Below are 16 crystals of four elements. We calculated their density and volume per atom with r2SCAN, using VASP 6.6.1. The mean atomic mass is taken from the formula. It is not a result of the calculations.

| crystal | structure | density (g/cm³) | mean atomic mass (u) | volume per atom (Å³) |
|---|---|---|---|---|
| V3W2MoSi3 | I4mm | 9.318 | 77.86 | 13.875 |
| Hf3Nb2C2N3 | Imm2 | 11.368 | 78.73 | 11.500 |
| AlInBiAs | Pmm2 | 5.861 | 106.43 | 30.151 |
| Ti2NbMoSi4 | Pmm2 | 5.535 | 49.62 | 14.884 |
| AlIn7Sb2P6 | Pm | 4.812 | 78.76 | 27.174 |
| Ga3In4As6P | R3m | 5.316 | 82.07 | 25.635 |
| Si2Ge2SnC | P3m1 | 4.697 | 55.36 | 19.571 |
| Mg2Zn2SeS3 | Cm | 3.367 | 44.32 | 21.856 |
| Zn2Ru4GeSn | P4/mmm | 10.606 | 90.80 | 14.216 |
| Ba2ZnReO6 | Fm-3m | 7.731 | 62.22 | 13.366 |
| AlIn3PN3 | P3m1 | 5.630 | 55.55 | 16.386 |
| Zn2GeSnO6 | C2/m | 6.082 | 41.81 | 11.416 |
| Zr3TiTe2O6 | Pm | 5.522 | 56.06 | 16.858 |
| HfTaMoC3 | P-3m1 | 12.088 | 81.90 | 11.251 |
| GaInAg2S4 | I-4 | 4.768 | 66.07 | 23.010 |
| LaYSc2O6 | R32 | 5.306 | 41.37 | 12.949 |

Compare the volume per atom and density columns. Mostly, where the volume per atom is larger, the density is lower. Take AlInBiAs and Si2Ge2SnC. The volume per atom of AlInBiAs is larger (30.151 Å³ vs. 19.571 Å³), but its density is higher (5.861 g/cm³ vs. 4.697 g/cm³). This goes against the trend. The mean atomic mass is 106.43 u for AlInBiAs and 55.36 u for Si2Ge2SnC. This explains why AlInBiAs is denser, even with more volume per atom. Density is mass per atom divided by volume per atom. For Hf3Nb2C2N3 and Zn2GeSnO6, the volume per atom is close: 11.500 Å³ versus 11.416 Å³. The density is not close: 11.368 g/cm³ versus 6.082 g/cm³. Take the 5 crystals that contain indium. On average, their volume per atom is 24.471 Å³. The other crystals average 14.704 Å³. AlInBiAs has the largest volume per atom in the table, with 30.151 Å³. HfTaMoC3 has the smallest volume per atom, with 11.251 Å³.